## Computed band gaps for a set of crystals of space group Pmmm that contain oxygen

The table below collects the calculated band gaps of 12 crystals of space group Pmmm that contain oxygen, obtained with HSE06@PBE in GPAW 26.7.0. The crystal structures had been relaxed with r2SCAN before these calculations. The mean atomic mass is given by the chemical formula alone and was not calculated. Not all of these crystals are necessarily makeable, and calculations of this kind do not settle the question. Some exist only on paper.

| crystal | mean atomic mass (u) | band gap (eV) |
|---|---|---|
| Si3GeO8 | 23.74 | 6.1 |
| Zr2SiGeO8 | 34.26 | 3.3 |
| SiGe2SnO8 | 35.00 | 3.7 |
| HfSi2GeO8 | 36.27 | 3.7 |
| Zr3GeO8 | 39.52 | 3.1 |
| GeSnO4 | 42.56 | 2.6 |
| Zr2HfSiO8 | 43.08 | 3.6 |
| GeSn3O8 | 46.40 | 2.6 |
| HfGeSn2O8 | 51.38 | 3.1 |
| W3MoO12 | 52.47 | 1.9 |
| BaSrHfSnO6 | 61.81 | 5.3 |
| BaZrHfPbO6 | 71.02 | 4.6 |

The band gap ranges from 1.9 eV for W3MoO12 to 6.1 eV for Si3GeO8. Within this set, knowing the band gap gives no clear indication of the mean atomic mass.